The table below lists the estimated Vickers hardness, lattice thermal conductivity at 300 K and lattice parameter c of 12 crystals of space group I-42m. All values were calculated with PBEsol in VASP.

```
crystal     estimated Vickers hardness (GPa)  lattice thermal conductivity at 300 K (W/(m K))    c (Å)
GaAl3N4                                 17.5                                             96.5   8.8119
Si7C                                    11.2                                             73.7  10.2217
Si7Ge                                    9.2                                             48.9  10.9210
Ga3InP4                                  7.0                                             48.1  11.0738
Si7Sn                                    8.2                                             33.8  11.1138
Al3InP4                                  6.3                                             24.9  11.1176
AlGa2InP4                                6.8                                             36.0  11.1246
Al4As3P                                  6.2                                             43.8  11.2526
GaAl3As4                                 6.1                                             38.8  11.3562
AlGa2InAs4                               5.6                                             18.1  11.5597
Al4SbAs3                                 5.5                                             37.1  11.5872
Al3GaSb4                                 4.4                                             31.5  12.3117
```

- Of the crystals in the table, GaAl3N4 has the highest estimated Vickers hardness, at 17.5 GPa, and Al3GaSb4 has the lowest, at 4.4 GPa.
- In most cases, a larger lattice parameter c goes together with a lower estimated Vickers hardness.
- Compare Si7Sn and Ga3InP4: the lattice parameter c is larger for Si7Sn (11.1138 Å as opposed to 11.0738 Å), yet the estimated Vickers hardness of Si7Sn is higher, at 8.2 GPa against 7.0 GPa.